This file holds band gap, mean nearest-neighbour distance and density for 17 crystals that contain oxygen. The values come from LDA calculations run in VASP 6.6.1. The column for mean atomic mass is taken from the formula. No calculation was needed for it.

\begin{tabular}{lrrrrr}
\hline
crystal & structure & band gap (eV) & mean nearest-neighbour distance (Å) & density (g/cm³) & mean atomic mass (u) \\
\hline
Ca2MgO3 & P-3m1 & 3.84 & 2.25 & 3.6 & 25.41 \\
Mn2SiO4 & I-42m & 0.79 & 1.74 & 3.7 & 28.85 \\
NbSiO4 & I-4m2 & 0.00 & 1.81 & 4.8 & 30.83 \\
ScGaO3 & R32 & 4.02 & 1.98 & 5.2 & 32.54 \\
Sr2LaTiO6 & Fm-3m & 0.00 & 2.16 & 5.3 & 45.80 \\
ZrTiO4 & P2\_1 & 2.56 & 1.98 & 5.5 & 33.85 \\
LuScAs2O8 & I-4m2 & 3.74 & 1.78 & 5.8 & 41.48 \\
Zn2CuO3 & P3m1 & 0.00 & 1.93 & 6.0 & 40.38 \\
Ba6SnPbO2 & P4/mmm & 0.00 & 2.91 & 6.3 & 118.19 \\
Sr2TiPbO6 & Fm-3m & 1.99 & 2.13 & 6.6 & 52.63 \\
NaTaO3 & P4/mbm & 2.24 & 2.07 & 7.2 & 50.39 \\
InBiO4 & Cmcm & 0.00 & 2.02 & 7.3 & 64.63 \\
WO3 & P4/ncc & 0.95 & 1.83 & 7.3 & 57.96 \\
Ca2Pt3O8 & R-3m & 0.93 & 2.05 & 7.9 & 61.03 \\
GePbO4 & Cmmm & 0.00 & 1.93 & 8.3 & 57.30 \\
Sn2Bi2O7 & Fd-3m & 2.64 & 2.12 & 8.7 & 69.76 \\
ZrHf3O8 & P-42m & 4.26 & 2.05 & 9.9 & 62.89 \\
\hline
\end{tabular}

The mean atomic mass does not follow the band gap in any clear way in these data. Expect the LDA band gaps to be smaller than measured values in most cases.